This entry covers 18 films with (100) faces that contain oxygen. Their minimum direct gap, electron affinity and ionisation energy were calculated with r2SCAN, using VASP. The crystal structures had been relaxed with PBE before these calculations.

```
crystal         crystal structure                     film  minimum direct gap (eV)  electron affinity (eV)  ionisation energy (eV)
GeSnO4(100)                  Cmmm                   16.3 Å                     0.99                   7.292                     8.2
VAlO4(100)                  I-4m2                    7.4 Å                     1.71                   6.816                     8.4
SnO2(100)                  rutile                    9.7 Å                     2.01                   6.478                     8.5
Ti2SO3(100)                     –    9 Å, S at the surface                     0.31                   6.209                     6.5
CdSnO3(100)                  C2/m                   11.6 Å                     1.27                   6.005                     7.2
TiO2(100)                       –    9 Å, O at the surface                     2.75                   5.331                     8.1
Zr3S2O4(100)                    –    7 Å, S at the surface                     1.70                   5.228                     6.9
NbVO5(100)                 Pmn2_1                    7.4 Å                     2.37                   4.974                     7.3
Ga2O3(100)                   C2/m                   12.1 Å                     2.61                   4.797                     7.4
AlGa2InO6(100)                  –  12 Å, In at the surface                     2.82                   4.084                     6.9
YNbO4(100)                   P2_1                    5.2 Å                     3.28                   3.962                     7.1
AlInO3(100)                  C2/m                   12.8 Å                     3.07                   3.959                     7.0
ZrO2(100)                P4_2/mnm                    7.4 Å                     4.10                   3.813                     7.8
Ta2O5(100)                   Pmmn                    9.7 Å                     2.79                   3.745                     6.4
SrHfO3(100)                I4/mcm                    5.8 Å                     4.22                   1.405                     5.5
YClO(100)                  P4/nmm                    9.8 Å                     5.26                   1.343                     6.2
Sr2PdO3(100)                 Immm                    3.6 Å                     0.91                   0.910                     1.7
CsClO3(100)                Pmn2_1                    9.8 Å                     5.81                   0.750                     6.5
```

The electron affinity and the ionisation energy tend to rise together. Some crystals do not follow this. Ti2SO3(100) and ZrO2(100) do not fit the tendency. The electron affinity is 6.209 eV for Ti2SO3(100) and 3.813 eV for ZrO2(100). The ionisation energy is 6.5 eV for Ti2SO3(100) and 7.8 eV for ZrO2(100), so the ionisation energy of Ti2SO3(100) is lower. The electron affinity ranges from 0.750 eV for CsClO3(100) to 7.292 eV for GeSnO4(100). Split the table into the 3 crystals that contain tin and the rest. The mean electron affinity is 6.592 eV for the first group and 3.822 eV for the second.